## Band gap and effective electron mass across crystals of four elements

For 6 crystals of four elements, the band gap and effective electron mass were computed at the LDA (VWN) level with FLEUR. The table gives the results. Structures used here come from earlier relaxations with rev-vdW-DF2.

\begin{tabular}{lrrr}
\hline
crystal & structure & band gap (eV) & electron mass (mₑ) \\
\hline
GeBiSb3S7 & P3m1 & 0.31 & 0.22 \\
Sr2Pb2SO3 & Fmm2 & 0.58 & 0.32 \\
LaAgNCl & R3m & 1.42 & 0.37 \\
InAgBrCl & Amm2 & 0.92 & 0.41 \\
Ge3PbTe3S & Pm & 0.34 & 0.46 \\
HfPtSe2S2 & Pm & 0.45 & 0.52 \\
\hline
\end{tabular}

At the top of the effective electron mass range stands HfPtSe2S2 with 0.52 mₑ. At the bottom stands GeBiSb3S7 with 0.22 mₑ. We find no clear link between the band gap and the effective electron mass for this set of crystals. With LDA (VWN), calculated band gaps usually fall below measured values. A calculation of this kind does not establish that a crystal can be made. Several of the crystals listed exist only on paper.